For 9 crystals that contain aluminium we computed the formation energy and mean nearest-neighbour distance with PET-OMAD-S in UPET, and the results are collected in the table. We list the mean atomic mass as well, but it is fixed by the formula and not computed in these runs.

| crystal | formation energy (eV/atom) | mean nearest-neighbour distance (Å) | mean atomic mass (u) |
|---|---|---|---|
| AlGaIn2Te4 (I222) | -0.1586 | 2.8631 | 104.59 |
| Al3Pb (Cu3Au type) | 0.2780 | 3.0693 | 72.04 |
| AlCu (Pmmn) | -0.1628 | 2.5056 | 45.26 |
| Al2Ga2SbN3 (Cm) | -0.4298 | 1.9760 | 44.65 |
| Al2Cu (I4/mmm) | -0.1064 | 2.6033 | 39.17 |
| Al2GaInN4 (I-4) | -0.8689 | 1.9356 | 36.82 |
| ZnAl3C3 (R3m) | 0.1977 | 1.9911 | 26.05 |
| MgAl (Imma) | 0.0289 | 2.9852 | 25.64 |
| Al5B2N7 (R3m) | -1.1861 | 1.7459 | 18.18 |

- If you compare two crystals from the table, the one with the higher formation energy usually also has the larger mean nearest-neighbour distance.
- An example that breaks the trend is ZnAl3C3, which has a higher formation energy than AlGaIn2Te4 (0.1977 eV/atom and -0.1586 eV/atom) but a mean nearest-neighbour distance that is smaller (1.9911 Å and 2.8631 Å).
- The highest formation energy belongs to Al3Pb (0.2780 eV/atom), the lowest formation energy to Al5B2N7 (-1.1861 eV/atom).
- The mean formation energy is -0.8283 eV/atom among the 3 crystals that contain nitrogen and 0.0128 eV/atom among the rest.